### Computed ionisation energy and minimum direct gap of selected films with (11-20) faces

Here we collect calculated ionisation energy and minimum direct gap for 15 films with (11-20) faces. The calculations used PBE and were run in VASP. Before these calculations, the structures were relaxed with a different method, r2SCAN.

```
crystal            crystal structure             film  ionisation energy (eV)  minimum direct gap (eV)
CdHClO(11-20)                 P6_3mc            9.1 Å                     7.0                      2.9
ScAlO3(11-20)                    R3c           10.1 Å                     6.6                      3.9
KClO3(11-20)                     R3m            5.7 Å                     6.6                      5.7
MgCdSeS(11-20)                  P3m1            6.3 Å                     6.1                      2.4
CdZnS2(11-20)                    R3m           11.8 Å                     6.0                      1.8
CdSe(11-20)                 wurtzite            8.6 Å                     5.8                      1.6
InP(11-20)                  wurtzite            8.3 Å                     5.4                      1.5
Al2PN(11-20)                    P3m1            6.9 Å                     5.3                      1.6
Zr2HfS6(11-20)                 P-3m1            4.7 Å                     5.2                      0.6
GeSnTeSe(11-20)                  R3m            8.4 Å                     4.8                      1.0
Si3Ge2Sn(11-20)                 P3m1  6.0 Å, H-capped                     4.7                      1.5
MgZnO2(11-20)                   R-3m            7.5 Å                     4.7                      0.8
AlGaIn3Sb5(11-20)                R3m            9.0 Å                     4.6                      0.9
CaCd2P2(11-20)                 P-3m1            6.4 Å                     4.5                      0.5
BaNa2S2(11-20)                 P-3m1           13.6 Å                     4.4                      2.5
```

The ionisation energy and the minimum direct gap tend to go together in this table: a higher ionisation energy usually comes with a larger minimum direct gap. Compare Zr2HfS6(11-20) with BaNa2S2(11-20). Although Zr2HfS6(11-20) has the higher ionisation energy (5.2 eV versus 4.4 eV), its minimum direct gap of 0.6 eV is smaller than the 2.5 eV of BaNa2S2(11-20). The minimum direct gap ranges from 0.5 eV for CaCd2P2(11-20) to 5.7 eV for KClO3(11-20). The 4 crystals that contain oxygen have a mean minimum direct gap of 3.3 eV, compared with 1.4 eV for the others.